## Calculated values: band gaps of crystals that contain germanium

The following 16 crystals that contain germanium are shown with band gaps. The calculations used G0W0@r2SCAN and were run in VASP. The structures were not relaxed with the method used here. They were relaxed with HSE06 first. The mean atomic mass is not a calculated result. It follows from the formula.

```
crystal         structure  mean atomic mass (u)  band gap (eV)
BeGeP2              I-42d                 35.90           1.77
TiPtGe       half-Heusler                105.19           1.34
MgGeO3                R-3                 28.99           6.74
ZnGeO3                R-3                 37.20           4.75
ZrSiGeSnO8          I-4m2                 36.55           5.29
Mg3BeGe4P8             C2                 38.76           1.98
TiNiGe       half-Heusler                 59.73           1.12
Mg2SiGeO6            C2/m                 24.53           6.67
MgBe3Ge4P8             C2                 36.85           1.90
MgBeGe2P4             I-4                 37.81           2.08
SiGeSn2O8           I-4m2                 38.84           4.17
Ge2Bi2S5               Cm                 80.39           1.03
Ti4Ni3PtGe4         P-43m                 71.10           0.80
SiGe                P-6m2                 50.36           1.05
Ti2NiPtGe2          P-4m2                 82.46           0.79
Si3Ge3N8               C2                 29.59           4.98
```

The band gap is largest for MgGeO3 (6.74 eV) and smallest for Ti2NiPtGe2 (0.79 eV). The mean atomic mass and the band gap tend to run opposite. A higher mean atomic mass usually comes with a smaller band gap. SiGeSn2O8 and BeGeP2 go against this. The mean atomic mass of SiGeSn2O8 is higher, 38.84 u against 35.90 u. Yet its band gap is larger, 4.17 eV against 1.77 eV. TiPtGe and Ti4Ni3PtGe4 break the tendency too. TiPtGe has the higher mean atomic mass, 105.19 u against 71.10 u. Yet its band gap is larger: 1.34 eV against 0.80 eV. Averaged over the 5 crystals that contain oxygen, the band gap is 5.52 eV. For the others it is 1.71 eV.